# Results for crystals that contain zinc: elastic constant C13, transverse speed of sound and elastic constant C11

Each row gives elastic constant C13, transverse speed of sound and elastic constant C11 for one of 14 crystals that contain zinc. The values come from MACE-MPA-0 calculations in MACE.

```
crystal             C13 (GPa)  transverse speed of sound (km/s)  C11 (GPa)
SrZnAl2As (P3m1)           30                               1.5         60
ZnCdHgTe3 (P3m1)           22                               1.5         60
ZnCd5Se4S2 (R3)            29                               1.8         66
ZnAg2SiSe4 (I-4)           42                               1.6         70
Mg2Zn2TeSe3 (R3m)          27                               2.1         72
Zn3Cd2Se4S (R3m)           31                               2.0         81
CaZn2SbAs (P3m1)           30                               2.0         85
ZnBeTe2 (P3m1)             27                               2.3         92
ZnBeSi2As4 (I-42m)         60                               2.9        108
Ca2Zn2CdO5 (R3m)           60                               2.1        126
MgZn2Cd3O6 (P31m)          79                               2.2        135
ZnCdO2 (P-4m2)            100                               2.1        163
MgZr2ZnO6 (R3)             83                               3.6        253
Mn2ZnFeC (P4/mmm)          99                               3.5        278
```

A higher elastic constant C11 tends to go with a higher transverse speed of sound. This is a tendency, not a strict rule. ZnCdO2 and ZnBeTe2 go against this tendency. ZnCdO2 has the higher elastic constant C11 of the two (163 GPa against 92 GPa). Yet its transverse speed of sound is lower: 2.1 km/s against 2.3 km/s. The same happens for CaZn2SbAs and Mg2Zn2TeSe3. Of the two, CaZn2SbAs has the higher elastic constant C11 (85 GPa vs. 72 GPa). Its transverse speed of sound is still lower (2.0 km/s vs. 2.1 km/s).